## Band gaps of crystals of space group Imm2 that contain arsenic

I ran PBE calculations in FLEUR on 16 crystals of space group Imm2 that contain arsenic to get their band gaps. The table gives the results. The crystal structures were relaxed beforehand with PBEsol, not with the method used here. Unlike the other columns, the mean atomic mass needs no calculation, since the formula fixes it.

```
crystal      band gap (eV)  mean atomic mass (u)
Al3As2P               1.44                  43.6
Al2GaAs3              1.43                  58.1
Al2InAsP2             1.39                  50.9
Al2InAs3              1.10                  65.6
Ga5As3P2              1.00                  63.5
AlGa2As3              0.96                  65.2
Ga3As2P               0.91                  65.0
Al2InSb2As            0.56                  81.2
AlGaInAs3             0.52                  72.7
GaIn2AsP2             0.42                  72.7
Ga2In3As3P2           0.17                  77.1
GaIn2Sb2As            0.00                 103.0
In3AsPN               0.00                  77.4
TaNbAsP               0.00                  94.9
In3As2P               0.00                  87.5
GaSb2As2P             0.00                  82.3
```

I find the band gap decreasing at every step of the series Al3As2P 1.44 eV, Ga3As2P 0.91 eV, In3As2P 0.00 eV. There is a tendency for the mean atomic mass to be lower in crystals whose band gap is larger, but it does not hold for every pair. Compare Al2InAs3 with Ga3As2P: the first has the larger band gap (1.10 eV against 0.91 eV) and still the higher mean atomic mass (65.6 u against 65.0 u). Averaged over the 7 crystals that contain aluminium, the band gap is 1.06 eV. For the rest it is 0.28 eV. I expect these PBE band gaps to be smaller than measured ones, as is usual for this method.